Values of density, maximum atomic spin moment and Fermi velocity for 15 crystals that contain manganese are given below. They were calculated with the unnamed code at the r2SCAN level.

```
crystal      structure  density (g/cm³)  max. spin moment of an atom (μB)  mean Fermi velocity (×10⁵ m/s)
MnPd3       Cu3Au type             10.5                              4.18                            4.03
MnPtSb    half-Heusler             10.3                              4.12                            8.15
MnPtSn    half-Heusler             10.2                              4.08                            6.81
MnRh2Ge        Heusler             10.1                              3.87                            5.64
MnInNiRh          Pmmm              9.4                              4.10                            5.33
MnInAgPd         F-43m              9.4                              4.27                            9.31
MnNi2Sn        Heusler              8.9                              3.85                            5.65
ThMn2           I4/mmm              8.6                              3.39                            2.99
MnNiSb    half-Heusler              7.7                              3.88                            7.72
MnFe3       Cu3Au type              7.2                              3.57                            4.20
MnZn         CsCl type              7.1                              3.80                            6.31
MnAlCu2        Heusler              6.7                              3.86                            8.38
MnAlFe2        Heusler              6.5                              2.72                            2.66
MnAl         CsCl type              4.9                              3.34                            5.54
MnBe3       Cu3Au type              3.9                              1.67                            4.95
```

The density and the maximum atomic spin moment tend to increase together in this table. An exception: ThMn2 has a higher density than MnAlCu2 (8.6 g/cm³ against 6.7 g/cm³), yet its maximum atomic spin moment of 3.39 μB is smaller than the 3.86 μB of MnAlCu2. MnPd3 has the highest density in the table, at 10.5 g/cm³. MnBe3 has the lowest, at 3.9 g/cm³.